Here I collect 7 films with (001) faces together with their electron affinity, ionisation energy and band gap. All values come from my own vdW-DF-cx calculations in SIESTA. For the structures I relied on a prior relaxation with PBE, a separate method from the one behind these numbers.

\begin{tabular}{lrrrrr}
\hline
crystal & crystal structure & film & electron affinity (eV) & ionisation energy (eV) & band gap (eV) \\
\hline
SiGeO4(001) & P2\_1/c & 9.4 Å & 4.6 & 7.1 & 2.470 \\
ScAl2InO6(001) & P2\_1/c & 10.3 Å & 5.3 & 7.0 & 1.685 \\
Zr5S2O8(001) & – & 14 Å, S at the surface & 4.6 & 6.6 & 2.053 \\
Zr5Se2O8(001) & – & 14 Å, Se at the surface & 4.6 & 6.2 & 1.572 \\
ZrO2(001) & – & 14 Å, O at the surface & 2.7 & 5.7 & 2.939 \\
Si(001) & diamond & 10.9 Å, H-capped & 3.9 & 5.1 & 1.173 \\
Si2Ge(001) & C2/m & 3.8 Å, H-capped & 3.0 & 5.0 & 1.982 \\
\hline
\end{tabular}

As a rough rule, the higher the ionisation energy, the larger the electron affinity, with some exceptions. Compare SiGeO4(001) and ScAl2InO6(001). The ionisation energy is 7.1 eV for SiGeO4(001) and 7.0 eV for ScAl2InO6(001), the electron affinity 4.6 eV and 5.3 eV. Here the crystal with the higher ionisation energy has the smaller electron affinity, contrary to the trend. Of the crystals in the table, ScAl2InO6(001) has the largest electron affinity (5.3 eV) and ZrO2(001) the smallest (2.7 eV).